## Computed transverse speed of sound and band gap for a set of crystals of space group Immm that contain oxygen

Calculations with HSE06 in the unnamed code supply the transverse speed of sound and band gap of the 6 crystals of space group Immm that contain oxygen shown below.

```
crystal   transverse speed of sound (km/s)  band gap (eV)
HfVSn2O8                               3.9            2.8
Hf3TiO8                                3.7            4.3
La2TaN3O                               3.5            1.3
Sr2MnO3                                3.5            0.0
Y2TaP3O                                3.2            0.0
Y2TaAs3O                               2.7            0.0
```

Taken as a whole, the table shows a higher transverse speed of sound for crystals whose band gap is larger. The tendency does not hold for Hf3TiO8 and HfVSn2O8. With a band gap of 4.3 eV, Hf3TiO8 lies above HfVSn2O8 at 2.8 eV, yet the transverse speed of sound of Hf3TiO8 is lower, with 3.7 km/s against 3.9 km/s.

Averaged over the 3 crystals that contain tantalum, the transverse speed of sound amounts to 3.1 km/s. For the others, the average is 3.7 km/s. The highest transverse speed of sound in the table belongs to HfVSn2O8 (3.9 km/s). The lowest is that of Y2TaAs3O (2.7 km/s). Some of these crystals exist only on paper, and calculations of this type do not indicate whether all of them can be produced.